## Crystals with the fcc structure: transverse speed of sound, longitudinal speed of sound and lattice parameter a

Below are transverse speed of sound, longitudinal speed of sound and lattice parameter a for 7 crystals with the fcc structure. All values come from rSCAN calculations run in VASP 6.6.1.

| crystal | transverse speed of sound (km/s) | longitudinal speed of sound (km/s) | a (Å) |
|---|---|---|---|
| Au | 1.06 | 3.14 | 4.1246 |
| Ag | 1.72 | 3.76 | 4.0991 |
| Pd | 1.89 | 4.55 | 3.9065 |
| Re | 2.97 | 5.53 | 3.8919 |
| Ir | 3.25 | 5.56 | 3.8533 |
| Rh | 3.62 | 6.34 | 3.8019 |
| Ru | 3.95 | 6.91 | 3.7869 |

No crystal in the table exceeds the lattice parameter a of Au, 4.1246 Å, and none falls below that of Ru, 3.7869 Å. Ranking the crystals by lattice parameter a reproduces their ranking by transverse speed of sound exactly, only reversed.